The values below are calculated with PBEsol in VASP 6.6.1 and cover the distance to the site's neighbours and change in volume per atom of 18 silicon-doped crystals that contain phosphorus.

| crystal | crystal structure | defect | mean distance to neighbours (Å) | change in volume (%) |
|---|---|---|---|---|
| In5BP2N4 | P3m1 | Si-doped, cell of 36 atoms | 1.80 | -2.050 |
| In4SbAsP2 | P-42m | Si-doped, cell of 32 atoms | 2.54 | -1.734 |
| Al2GaAsP2 | Imm2 | Si-doped, cell of 30 atoms | 2.33 | -1.063 |
| AlIn2AsP2 | P3m1 | Si-doped, cell of 24 atoms | 2.54 | -0.524 |
| GaInAsP | R3m | Si-doped, cell of 32 atoms | 2.40 | -0.454 |
| B3PN2 | P3m1 | Si-doped, cell of 24 atoms | 1.92 | -0.392 |
| B4PN3 | Pmm2 | Si-doped, cell of 32 atoms | 1.91 | -0.174 |
| Al3Ga3As4P2 | P3m1 | Si-doped, cell of 36 atoms | 2.35 | -0.034 |
| Ga6Sb2AsP3 | Pm | Si-doped, cell of 24 atoms | 2.39 | 0.101 |
| BP | zinc blende | Si-doped, cell of 54 atoms | 2.01 | 0.276 |
| Ga2In4As3P3 | P3m1 | Si-doped, cell of 36 atoms | 2.49 | 0.329 |
| AlInAsP | R3m | Si-doped, cell of 32 atoms | 2.50 | 0.442 |
| AlInSbP | P-4m2 | Si-doped, cell of 32 atoms | 2.47 | 0.574 |
| InP | rock salt | Si-doped, cell of 32 atoms | 2.79 | 0.587 |
| BaLi2MgP2O8 | P-3 | Si-doped, cell of 42 atoms | 1.64 | 0.827 |
| Al2Ga4As3P3 | Pm | Si-doped, cell of 24 atoms | 2.40 | 0.851 |
| ScPO4 | I4_1/amd | Si-doped, cell of 36 atoms | 1.63 | 0.899 |
| AlGaPN | P3m1 | Si-doped, cell of 32 atoms | 1.77 | 5.021 |

Across the table, the change in volume per atom does not follow the distance to the site's neighbours in any clear way. Although the distance to the site's neighbours of Si-doped In5BP2N4 (1.80 Å) is close to that of Si-doped AlGaPN (1.77 Å), the two differ clearly in change in volume per atom, with -2.050 % and 5.021 %. Crystals that contain nitrogen, 4 in number, reach a mean distance to the site's neighbours of 1.85 Å, while the others reach 2.32 Å.